Calculations with revPBE in FLEUR gave the density of states near the Fermi level and Fermi velocity shown here for 13 crystals with the bcc structure. Structures: relaxed with PBEsol prior to the calculations reported here.

| crystal | DOS within 0.2 eV of the Fermi level (states/eV per atom) | mean Fermi velocity (×10⁵ m/s) |
|---|---|---|
| Au | 0.28 | 14.18 |
| Nb | 1.48 | 5.72 |
| W | 0.44 | 8.24 |
| V | 1.71 | 4.09 |
| In | 0.47 | 15.02 |
| Ba | 1.24 | 4.04 |
| Mo | 0.62 | 7.96 |
| Ta | 1.30 | 6.11 |
| Pd | 1.24 | 4.89 |
| K | 0.74 | 8.29 |
| Na | 0.45 | 10.78 |
| Sr | 1.18 | 2.86 |
| Fe | 0.92 | 4.15 |

Of all entries, V has the highest density of states near the Fermi level, 1.71 states/eV per atom, and Au the lowest density of states near the Fermi level, 0.28 states/eV per atom. Where the density of states near the Fermi level is higher, the Fermi velocity is mostly lower. Against the trend, Nb, although its density of states near the Fermi level (1.48 states/eV per atom) is higher than that of Sr (1.18 states/eV per atom), has a Fermi velocity of 5.72 ×10⁵ m/s, which is higher than the 2.86 ×10⁵ m/s of Sr.